Table of bulk modulus and density for crystals that contain zirconium

The data set covers 8 crystals that contain zirconium. For each of them the table gives the bulk modulus and density, calculated with PET-MAD-S 1.6 in UPET 0.3.1.

```json
[
  {"crystal": "ZrP2S6", "structure": "Fdd2", "bulk modulus (GPa)": 11.3, "density (g/cm³)": 2.28},
  {"crystal": "ZrHfTi2S8", "structure": "P1", "bulk modulus (GPa)": 96.4, "density (g/cm³)": 4.60},
  {"crystal": "Ca2ZrHfTe6", "structure": "P2_1/c", "bulk modulus (GPa)": 44.0, "density (g/cm³)": 5.95},
  {"crystal": "Zr2TiTaSi4", "structure": "Pm", "bulk modulus (GPa)": 145.8, "density (g/cm³)": 6.71},
  {"crystal": "Zr4CN3", "structure": "Pm-3m", "bulk modulus (GPa)": 209.2, "density (g/cm³)": 7.03},
  {"crystal": "Zr2Pb2N3F3", "structure": "Pmmm", "bulk modulus (GPa)": 124.8, "density (g/cm³)": 7.66},
  {"crystal": "ZrWN2O2", "structure": "Pc", "bulk modulus (GPa)": 185.0, "density (g/cm³)": 8.33},
  {"crystal": "ZrW3O8", "structure": "P1", "bulk modulus (GPa)": 234.4, "density (g/cm³)": 10.10}
]
```

Most crystals with a higher density also come out with a higher bulk modulus. Against this tendency, the bulk modulus of Ca2ZrHfTe6 (44.0 GPa) is lower than that of ZrHfTi2S8 (96.4 GPa), although Ca2ZrHfTe6 has a higher density (5.95 g/cm³ against 4.60 g/cm³). Of all the crystals here, ZrW3O8 has the highest bulk modulus (234.4 GPa) and ZrP2S6 the lowest bulk modulus (11.3 GPa).

Not every crystal here is known to be makeable. The calculations do not settle this, and some of the structures exist only on paper.